## Computed values of formation energy, density and mean nearest-neighbour distance for crystals of space group P-3m1

The table below contains 9 crystals of space group P-3m1, together with their formation energy, density and mean nearest-neighbour distance as calculated in SIESTA 5.4.2 with PBEsol. The mean atomic mass is not a result of the calculations, but follows directly from the formula.

```
crystal     mean atomic mass (u)  formation energy (eV/atom)  density (g/cm³)  mean nearest-neighbour distance (Å)
CsAu3Se2                     147                      -0.342              8.7                                2.692
CuAu5Sn6                     147                      -0.105             11.0                                2.756
PtMoTe4                      134                      -0.110              8.8                                2.721
Au3Bi2PS6                    103                      -0.049              8.7                                2.667
Hf8Al2C3N3                    97                      -1.353             11.7                                2.338
CaZn2Sb2                      83                      -0.353              5.6                                2.772
Zr8Al2C3N3                    54                      -1.333              6.2                                2.367
HfTiVN3                       53                      -1.877              9.0                                2.124
Ti8Al2C3N3                    32                      -1.372              4.7                                2.180
```

The mean nearest-neighbour distance is largest for CaZn2Sb2, at 2.772 Å, and smallest for HfTiVN3, at 2.124 Å. Crystals with a higher formation energy tend to have a larger mean nearest-neighbour distance as well. One exception concerns Au3Bi2PS6 and CaZn2Sb2. The formation energy is higher for Au3Bi2PS6 (-0.049 eV/atom) than for CaZn2Sb2 (-0.353 eV/atom), while the mean nearest-neighbour distance of Au3Bi2PS6, at 2.667 Å, is smaller than that of CaZn2Sb2, at 2.772 Å. The series Ti8Al2C3N3 2.180 Å, Zr8Al2C3N3 2.367 Å, Hf8Al2C3N3 2.338 Å exchanges one element for the next member of its group, but the mean nearest-neighbour distance does not change monotonically along it.